This entry covers 9 sheets that contain selenium. Their ionisation energy, electron affinity and band gap come from PBE+SOC calculations run in GPAW 26.7.0. All calculations start from structures that had already been relaxed with PBEsol.

```
crystal   ionisation energy (eV)  electron affinity (eV)  band gap (eV)
MoSe2                       5.20                    3.75            1.4
Hf2SeS3                     5.84                    5.11            0.7
Zr2SeS3                     5.96                    5.27            0.7
HfSeS                       5.58                    5.13            0.4
Hf2Se3S                     5.38                    5.02            0.4
Zr2HfSe6                    5.30                    5.07            0.2
ZrSe2                       5.34                    5.12            0.2
HfSn2Se6                    5.83                    5.67            0.2
Hf2TeSe3                    4.86                    4.85            0.0
```

A higher ionisation energy tends to come with a larger electron affinity in this table. Hf2SeS3 and HfSeS go against this: Hf2SeS3 has an ionisation energy of 5.84 eV and HfSeS one of 5.58 eV, but the electron affinity is 5.11 eV for Hf2SeS3 and 5.13 eV for HfSeS, so that of Hf2SeS3 is smaller. The highest ionisation energy belongs to Zr2SeS3, and the lowest to Hf2TeSe3. Averaged over the 4 crystals that contain sulfur, the ionisation energy is 5.69 eV. For the rest it is 5.31 eV.